The values below were calculated, not measured. They cover lattice parameter c and formation energy for 7 crystals of space group P-31m that contain tellurium and were obtained with r2SCAN in the unnamed plane-wave code. The mean atomic mass came from the formula, not from the calculations.

| crystal | c (Å) | mean atomic mass (u) | formation energy (eV/atom) |
|---|---|---|---|
| AuPd2Te6 | 5.18 | 130.60 | −0.2386 |
| MgNi5Te6 | 5.49 | 90.28 | −0.1839 |
| MgZn5Te6 | 6.65 | 93.07 | −0.3281 |
| MgZnTe2 | 6.69 | 86.22 | −0.5844 |
| Mg5ZnTe6 | 6.81 | 79.38 | −0.8587 |
| CaZn5Te6 | 6.83 | 94.38 | −0.4459 |
| CaZnTe2 | 7.08 | 90.16 | −0.9606 |

A tendency showed between lattice parameter c and formation energy: as one rose, the other mostly fell. Against this tendency, MgNi5Te6 had a larger lattice parameter c than AuPd2Te6 (5.49 Å and 5.18 Å) but a higher formation energy (−0.1839 eV/atom and −0.2386 eV/atom). The lattice parameter c ranged from 5.18 Å for AuPd2Te6 to 7.08 Å for CaZnTe2.